Point defects in crystals that contain sulfur: distance to the site's neighbours and maximum gap near the Fermi level

This table gives calculated distance to the site's neighbours and maximum gap near the Fermi level for 16 point defects in crystals that contain sulfur. The method is r2SCAN+rVV10, and the calculations were done in the unnamed code.

| crystal | crystal structure | defect | mean distance to neighbours (Å) | max. gap near the Fermi level (eV) |
|---|---|---|---|---|
| PtS2 | CdI2 type | 2.78% Sb | 2.62 | 0.28 |
| WMoTe2S2 | P-6m2 | P-doped, cell of 24 atoms | 2.45 | 0.23 |
| CuSbS2 | Pnma | In-doped, cell of 32 atoms | 2.53 | 0.55 |
| CuInS2 | I-42d | Sb-doped, cell of 32 atoms | 2.64 | 0.40 |
| WMoSeS3 | P3m1 | Re-doped, cell of 24 atoms | 2.39 | 0.44 |
| PbS | rock salt | Ni-doped, cell of 32 atoms | 2.92 | 0.32 |
| TiS2 | CdI2 type | 12.5% Br | 2.65 | 0.41 |
| As2S3 | C2/m | 8.33% Sn | 2.63 | 0.88 |
| WMoSe2S2 | Pm | P-doped, cell of 24 atoms | 2.41 | 0.56 |
| AlAgS2 | P3m1 | 25% Se | 2.48 | 1.72 |
| GeSnSeS | Pm | In-doped, cell of 32 atoms | 2.68 | 0.51 |
| Cd4Te3S | Pmm2 | Bi-doped, cell of 32 atoms | 2.81 | 0.59 |
| HfSnSe2S2 | P3m1 | Te-doped, cell of 24 atoms | 2.85 | 0.60 |
| SrS3 | Aea2 | 12.5% Lu | 3.01 | 0.86 |
| SnS2 | CdI2 type | Ni-doped, cell of 27 atoms | 2.32 | 1.00 |
| WS2 | P6_3/mmc | Ge-doped, cell of 24 atoms | 2.62 | 0.66 |

No clear trend links the distances to the site's neighbours to the maximum gaps near the Fermi level in these data. The distance to the site's neighbours ranges from 2.32 Å for Ni-doped SnS2 to 3.01 Å for SrS3 with 12.5% Lu.